The maximum zone-centre phonon frequency without LO shift, bulk modulus, Debye temperature and density given below for 9 crystals of space group C2/m come from calculations with PET-OMat-S in UPET.

\begin{tabular}{lrrrr}
\hline
crystal & max. phonon at Γ, no LO shift (cm⁻¹) & bulk modulus (GPa) & elastic Debye temperature (K) & density (g/cm³) \\
\hline
ZrVC2 & 723.4 & 235 & 710.5 & 6.266 \\
ZrTa4C5 & 640.1 & 291 & 560.0 & 12.598 \\
Co7Rh & 256.4 & 165 & 451.2 & 9.387 \\
La4C2N5 & 1100.6 & 135 & 442.4 & 6.735 \\
NiIr7 & 207.1 & 311 & 404.9 & 20.602 \\
Sr3CdFe2O6 & 528.2 & 87 & 396.3 & 5.413 \\
NiCu4 & 254.2 & 156 & 378.1 & 9.012 \\
Ni4Pt3 & 248.6 & 213 & 324.7 & 14.868 \\
SiGePb & 387.0 & 49 & 205.7 & 6.108 \\
\hline
\end{tabular}

There is a general tendency for the bulk modulus to be higher where the density is higher. A counterexample is Co7Rh, whose density (9.387 g/cm³) is higher than that of ZrVC2 (6.266 g/cm³) but whose bulk modulus (165 GPa) is lower than the value for ZrVC2 (235 GPa). Of all the crystals listed, NiIr7 has the highest bulk modulus (311 GPa) and SiGePb the lowest (49 GPa).